Here are 11 crystals of space group P-43m with their mean nearest-neighbour distance and shear modulus, calculated with MACE-MPA-0+D3(BJ) using MACE 0.3.16. As for the mean atomic mass, that is taken from the formula rather than calculated.

```
crystal      mean nearest-neighbour distance (Å)  mean atomic mass (u)  shear modulus (GPa)
B4PN3                                       1.67                 14.53                103.8
B4P3N                                       1.82                 18.77                 79.6
Si3SnC4                                     1.94                 31.38                114.9
SiGe3C4                                     1.94                 36.75                116.9
SiSn3C4                                     2.02                 54.03                 65.9
Ti4Co4SbAs3                                 2.43                 64.48                 81.8
Zr3TiNi4Ge4                                 2.47                 70.57                 76.3
In4As3P                                     2.60                 89.38                 22.2
NbAg3Se4                                    2.55                 91.55                  9.8
Ga3InSb4                                    2.68                101.38                 22.5
NbAu3Se4                                    2.56                124.96                 11.1
```

Where the shear modulus is higher, the mean atomic mass tends to be lower. Compare SiGe3C4 with B4PN3. The shear modulus of SiGe3C4 is higher (116.9 GPa against 103.8 GPa), and still its mean atomic mass of 36.75 u is higher than that of B4PN3, which is 14.53 u. SiGe3C4 has the highest shear modulus in the table, at 116.9 GPa, and NbAg3Se4 the lowest, at 9.8 GPa.